The table lists density of states near the Fermi level and change in volume per atom for 9 zirconium-doped crystals, calculated at the r2SCAN level with the unnamed code.

```json
[
  {"crystal": "YNbN2", "crystal structure": "P6_3/mmc", "defect": "Zr-doped, cell of 32 atoms", "DOS within 0.4 eV of the Fermi level (states/eV per atom)": 0.13, "change in volume (%)": 1.0},
  {"crystal": "Hf2Ge", "crystal structure": "I4/mcm", "defect": "Zr-doped, cell of 24 atoms", "DOS within 0.4 eV of the Fermi level (states/eV per atom)": 0.39, "change in volume (%)": 0.3},
  {"crystal": "TiAl2", "crystal structure": "I4_1/amd", "defect": "Zr-doped, cell of 24 atoms", "DOS within 0.4 eV of the Fermi level (states/eV per atom)": 0.41, "change in volume (%)": 1.9},
  {"crystal": "TaNbP2", "crystal structure": "Cm", "defect": "Zr-doped, cell of 36 atoms", "DOS within 0.4 eV of the Fermi level (states/eV per atom)": 0.22, "change in volume (%)": 0.9},
  {"crystal": "ScCu2N2Cl", "crystal structure": "P-6m2", "defect": "Zr-doped, cell of 24 atoms", "DOS within 0.4 eV of the Fermi level (states/eV per atom)": 0.74, "change in volume (%)": 1.0},
  {"crystal": "HfOs2", "crystal structure": "P6_3/mmc", "defect": "Zr-doped, cell of 36 atoms", "DOS within 0.4 eV of the Fermi level (states/eV per atom)": 0.83, "change in volume (%)": 0.1},
  {"crystal": "NbAu2", "crystal structure": "P6/mmm", "defect": "Zr-doped, cell of 27 atoms", "DOS within 0.4 eV of the Fermi level (states/eV per atom)": 0.33, "change in volume (%)": 0.7},
  {"crystal": "PaPt3", "crystal structure": "P6_3/mmc", "defect": "Zr-doped, cell of 24 atoms", "DOS within 0.4 eV of the Fermi level (states/eV per atom)": 0.46, "change in volume (%)": -1.5},
  {"crystal": "La2Zn17", "crystal structure": "R-3m", "defect": "Zr-doped, cell of 38 atoms", "DOS within 0.4 eV of the Fermi level (states/eV per atom)": 0.23, "change in volume (%)": -2.6}
]
```

Sorting by change in volume per atom does not bring the densities of states near the Fermi level into any clear order. The change in volume per atom of Zr-doped TiAl2, 1.9 %, is the largest change in volume per atom listed, while that of Zr-doped La2Zn17, −2.6 %, is the smallest change in volume per atom.